### Calculated change in volume per atom, maximum atomic spin moment and maximum gap near the Fermi level for point defects in crystals that contain germanium

For this comparison I took 12 point defects in crystals that contain germanium and calculated their change in volume per atom, maximum atomic spin moment and maximum gap near the Fermi level with r2SCAN, using the unnamed code.

```
crystal	crystal structure	defect	change in volume (%)	max. spin moment of an atom (μB)	max. gap near the Fermi level (eV)
Ge3N4	P6_3/m	5.56% Ag	1.79	0.61	1.335
Ge2Se3S	C2	4.17% As	-0.38	0.35	1.046
SiGeSnN4	P2_1/m	25% B	-3.83	0.33	1.848
GeTe	R3m	3.7% Cr	0.07	3.96	0.278
Mg2GeO4	spinel	Bi-doped, cell of 56 atoms	2.90	0.18	1.995
ZnCu2GeS4	Pmn2_1	Cl-doped, cell of 32 atoms	1.74	0.20	0.422
GeO2	rutile	Nb-doped, cell of 24 atoms	3.82	0.53	2.039
SiGeO4	C2	Bi-doped, cell of 36 atoms	2.21	0.25	3.227
ZrGeO4	P4/nbm	Bi-doped, cell of 24 atoms	5.62	0.14	2.292
SiGe2Sn3N8	Pm	V-doped, cell of 42 atoms	-0.97	0.75	1.001
ZnGeN2	Pna2_1	Au-doped, cell of 32 atoms	2.03	0.32	1.004
CaTiGeO5	C2/c	Cl-doped, cell of 32 atoms	3.25	0.41	2.991
```

I see a general tendency for the change in volume per atom to be larger when the maximum gap near the Fermi level is larger. It is a tendency, not a law. SiGeSnN4 with 25% B and Cl-doped ZnCu2GeS4 break the pattern. With 1.848 eV, SiGeSnN4 with 25% B has the larger maximum gap near the Fermi level (against 0.422 eV for Cl-doped ZnCu2GeS4), while its change in volume per atom of -3.83 % is smaller than the 1.74 % of Cl-doped ZnCu2GeS4.